## Calculated mean nearest-neighbour distance, density of states near the Fermi level and formation energy, crystals of space group Immm that contain nitrogen

This data set holds 10 crystals of space group Immm that contain nitrogen with their mean nearest-neighbour distance, density of states near the Fermi level and formation energy, all calculated with r2SCAN using VASP.

| crystal | mean nearest-neighbour distance (Å) | DOS within 0.2 eV of the Fermi level (states/eV per atom) | formation energy (eV/atom) |
|---|---|---|---|
| Hf3AlN2 | 2.2476 | 0.28 | -0.9936 |
| ScTi2N3 | 2.1360 | 0.35 | -2.0406 |
| Hf3V2N5 | 2.1993 | 0.34 | -1.7427 |
| Ti3V2N5 | 2.0834 | 0.63 | -1.6573 |
| ZrV4N5 | 2.0421 | 0.67 | -1.2791 |
| Zr4NbN5 | 2.2642 | 0.36 | -1.8228 |
| ZrW2N3 | 2.1638 | 0.44 | -0.5746 |
| Zr4HfN5 | 2.2725 | 0.31 | -1.9908 |
| Ti3CN2 | 2.1244 | 0.35 | -1.7028 |
| Nb3CN2 | 2.1730 | 0.34 | -1.0433 |

A larger mean nearest-neighbour distance tended to go with a lower density of states near the Fermi level in this table. An example that did not follow was Zr4NbN5 against Nb3CN2. The mean nearest-neighbour distance was 2.2642 Å for Zr4NbN5 and 2.1730 Å for Nb3CN2, yet the density of states near the Fermi level of Zr4NbN5 (0.36 states/eV per atom) was higher than that of Nb3CN2 (0.34 states/eV per atom).

Another exception was found for ZrW2N3, which had a larger mean nearest-neighbour distance than Ti3CN2 (2.1638 Å and 2.1244 Å) but a density of states near the Fermi level that was higher (0.44 states/eV per atom and 0.35 states/eV per atom). The largest mean nearest-neighbour distance in the table belonged to Zr4HfN5 (2.2725 Å), the smallest to ZrV4N5 (2.0421 Å).